### Fermi velocity and volume per atom for crystals of three elements

We calculated the Fermi velocity and volume per atom of 10 crystals of three elements. The method was LAK, and the program was VASP. The results are in the table.

```
crystal     structure  mean Fermi velocity (×10⁵ m/s)  volume per atom (Å³)
TiNbC2           R-3m                             6.4                11.050
TaWC2            Pmm2                             3.6                11.189
AlCu2Pt          R-3m                             6.6                13.974
TiAl2Pt        P4/mmm                             4.3                15.484
NbNiSi   half-Heusler                             3.2                15.584
Sc2AsO           R-3m                             4.5                15.936
TaNbRu2        I4/mmm                             4.2                16.509
AlCoPt   half-Heusler                             2.5                16.689
TiTaSi2          R-3m                             4.8                16.965
MgPdSb   half-Heusler                             8.2                21.743
```

Knowing the Fermi velocity did not help to predict the volume per atom here. The two were not clearly related. Of all the crystals, MgPdSb reached the largest volume per atom: 21.743 Å³. TiNbC2 had the smallest volume per atom: 11.050 Å³.